### Overview of density and mean nearest-neighbour distance in crystals of space group P-6m2 that contain nitrogen

The density and mean nearest-neighbour distance shown here for 12 crystals of space group P-6m2 that contain nitrogen come from r2SCAN calculations run in VASP.

```
crystal   density (g/cm³)  mean nearest-neighbour distance (Å)
Nb4C3N               7.69                               2.2553
ZrTa4N5             13.27                               2.2261
Ta5MoN6             14.01                               2.2184
Ta2MoN3             13.04                               2.2100
Ta2W3CN4            15.35                               2.1875
W2Mo5N7             11.03                               2.1725
HfTi5N6              7.03                               2.1410
RuMo2N3              9.14                               2.1323
Sc2GaN3              4.39                               2.0934
V5W2N7               9.41                               2.0890
GaInN2               6.70                               2.0621
ScAlN2               3.53                               2.0382
```

With 15.35 g/cm³, Ta2W3CN4 has the highest density listed, while ScAlN2 has the lowest at 3.53 g/cm³. The table shows a tendency for a higher density to go along with a larger mean nearest-neighbour distance. Ta2W3CN4 and Nb4C3N go against this tendency. The density of Ta2W3CN4 is higher (15.35 g/cm³ against 7.69 g/cm³), but its mean nearest-neighbour distance is smaller (2.1875 Å against 2.2553 Å). V5W2N7 and HfTi5N6 also run against the trend. With 9.41 g/cm³ against 7.03 g/cm³, V5W2N7 has the higher density, but its mean nearest-neighbour distance of 2.0890 Å is smaller than the 2.1410 Å found for HfTi5N6. Density averages 13.92 g/cm³ among the 4 crystals that contain tantalum and 7.37 g/cm³ among the others.